The table below lists the basal-plane phonon-limited resistivity at 300 K and lattice parameter a of 6 crystals of space group P6/mmm that contain platinum, all calculated with r2SCAN in the unnamed code.

| crystal | basal-plane phonon-limited resistivity at 300 K (μΩ cm) | a (Å) |
|---|---|---|
| LaPt5 | 32.11 | 5.421 |
| SrPt6B2 | 9.26 | 5.631 |
| CaPt6B2 | 8.47 | 5.560 |
| SrGa2Pt3 | 34.19 | 5.667 |
| CaPt5 | 20.38 | 5.345 |
| YPt6B2 | 9.22 | 5.549 |

No clear trend links the lattice parameter a to the basal-plane phonon-limited resistivity at 300 K in the data shown here. If we separate out the 3 crystals that contain boron, their mean lattice parameter a is 5.580 Å, against 5.478 Å for the remainder of the table.